The table lists the band gaps of 12 crystals of four elements, which we calculate with PBE+D3(BJ) in SIESTA. A relaxation with r2SCAN provides the crystal structures used here. Unlike the other columns, the mean atomic mass comes directly from the formula rather than from the calculations.

| crystal | band gap (eV) | mean atomic mass (u) |
|---|---|---|
| In5Sb2AsP2 (Cm) | 0.0 | 95 |
| HgSnH2O4 (Pmc2_1) | 0.4 | 48 |
| Cu2ZnSnS4 (I-4) | 0.4 | 55 |
| Ga6Sb2AsP3 (C2) | 0.5 | 69 |
| Cd2AgCCl (P4/mmm) | 0.7 | 76 |
| Cd2AgCCl (P4mm) | 1.1 | 76 |
| Cd2AgCCl (Imma) | 1.2 | 76 |
| Si3Ge2SnN8 (C2) | 2.4 | 33 |
| MgZnSiO4 (Imma) | 3.3 | 26 |
| ZnAlGaO4 (Imma) | 3.4 | 32 |
| MgAlGaO4 (Imma) | 4.0 | 26 |
| CaMgSi2O6 (C2/c) | 5.2 | 22 |

The data show a broad trend in which the mean atomic mass is lower where the band gap is larger. Compared with HgSnH2O4, Cd2AgCCl (Imma) has a larger band gap (1.2 eV against 0.4 eV) but a higher mean atomic mass (76 u against 48 u), contrary to the trend. Averaged over the 3 crystals that contain magnesium, the band gap is 4.2 eV, compared with 1.1 eV for the rest.